Here we look at 13 crystals of space group P4/mmm that contain selenium. Their density and elastic constant C11, given in the table, come from calculations with PET-OMAD-S carried out in UPET.

| crystal | density (g/cm³) | C11 (GPa) |
|---|---|---|
| NaLiAl2Se4 | 4.4 | 123 |
| LiAuSe | 7.2 | 19 |
| Li2Mg3As2Se | 3.5 | 86 |
| Cd3SnSe4 | 6.9 | 97 |
| Ge2Sn2TeSe3 | 6.2 | 133 |
| CsIn4Se3 | 5.2 | 30 |
| Sn2SeS | 5.8 | 78 |
| CdSnTeSe | 6.8 | 78 |
| LiAgSe | 4.7 | 40 |
| PtPbTeSe | 10.6 | 136 |
| Zn2SeS | 5.9 | 142 |
| SrLi4Se2I2 | 3.6 | 43 |
| GaInSe2 | 6.3 | 85 |

The density ranges from 3.5 g/cm³ for Li2Mg3As2Se up to 10.6 g/cm³ for PtPbTeSe. No clear connection between the density and the elastic constant C11 can be read from these values. The 3 crystals that contain tellurium have a mean density of 7.9 g/cm³, while the others average 5.4 g/cm³. A similar density does not guarantee a similar elastic constant C11. For Sn2SeS and Zn2SeS the density is 5.8 g/cm³ and 5.9 g/cm³, but the elastic constant C11 is 78 GPa and 142 GPa.